This table holds calculated volume per atom and density for 11 crystals of space group P-6m2. The method is PBE, and the program is the unnamed code. Mean atomic masses are fixed by the formulas and need no calculation.

\begin{tabular}{lrrr}
\hline
crystal & mean atomic mass (u) & volume per atom (Å³) & density (g/cm³) \\
\hline
Co2W3 & 134 & 14.1 & 15.72 \\
TaN & 97 & 10.9 & 14.82 \\
Fe3Co2 & 57 & 11.6 & 8.19 \\
TlBTe2 & 118 & 31.1 & 6.27 \\
Li2Hg & 71 & 20.9 & 5.68 \\
CsAgAs & 105 & 33.8 & 5.16 \\
BaTe & 132 & 44.0 & 5.00 \\
ZrH4 & 19 & 8.0 & 3.94 \\
LiBBr4 & 56 & 35.5 & 2.63 \\
LiB2 & 10 & 7.7 & 2.06 \\
Li3H8 & 3 & 15.2 & 0.29 \\
\hline
\end{tabular}

The density is highest for Co2W3, at 15.72 g/cm³, and lowest for Li3H8, at 0.29 g/cm³. By and large, the crystals with the higher mean atomic mass are also those with the higher density. Compare BaTe with Fe3Co2. With 132 u, BaTe has the higher mean atomic mass (against 57 u), yet its density of 5.00 g/cm³ is lower than the 8.19 g/cm³ of Fe3Co2. Density is mean atomic mass over volume per atom. For BaTe the heavier atoms are outweighed by a larger volume per atom (44.0 Å³ against 11.6 Å³ for Fe3Co2), so BaTe is the less dense of the two. With almost equal mean atomic masses, 134 u and 132 u, Co2W3 and BaTe still differ clearly in density: 15.72 g/cm³ against 5.00 g/cm³. Mean density: 2.67 g/cm³ for the 4 crystals that contain lithium, 8.44 g/cm³ for the rest.